Below are the volume per atom, lattice parameter c and band gap of 6 crystals of space group P-42_1c, all calculated with PBE using VASP.

| crystal | volume per atom (Å³) | c (Å) | band gap (eV) |
|---|---|---|---|
| Pd4S | 15.191 | 5.6550 | 0.000 |
| Pd4Se | 16.174 | 5.7387 | 0.000 |
| Na4SnS4 | 24.502 | 6.9958 | 2.083 |
| Na3PS4 | 21.921 | 7.1500 | 2.279 |
| Na3SbS4 | 23.984 | 7.3754 | 1.923 |
| Na3PSe4 | 25.129 | 7.4292 | 1.123 |

The volume per atom and the lattice parameter c tend to move together in this set: crystals with a larger volume per atom usually have a larger lattice parameter c. Na4SnS4 does not follow this: its volume per atom is larger than that of Na3PS4 (24.502 Å³ against 21.921 Å³), yet its lattice parameter c is smaller (6.9958 Å against 7.1500 Å). The largest lattice parameter c in the table belongs to Na3PSe4 (7.4292 Å), the smallest to Pd4S (5.6550 Å). Densities from PBE are usually slightly too low, because the volumes are slightly larger than measured.